Calculated values of lattice parameter a and refractive index are reported here for 7 crystals with the zinc-blende structure. They were obtained with VASP at the PBEsol level.

```
crystal	a (Å)	long-wavelength refractive index
BeO	3.803	1.770
MgO	4.572	1.749
LiBr	5.807	1.687
LiI	6.332	1.814
NaBr	6.522	1.535
KBr	7.318	1.442
RbBr	7.645	1.433
```

Across the table, the lattice parameter a is largest for RbBr (7.645 Å) and smallest for BeO (3.803 Å). In most cases, a crystal whose lattice parameter a is larger has a refractive index that is lower. LiI and MgO provide a counterexample. The lattice parameter a of LiI is larger (6.332 Å against 4.572 Å), but the refractive index of LiI is higher (1.814 against 1.749). The values LiBr 5.807 Å, NaBr 6.522 Å, KBr 7.318 Å, RbBr 7.645 Å show a monotonic increase in the lattice parameter a as the varying element descends its group.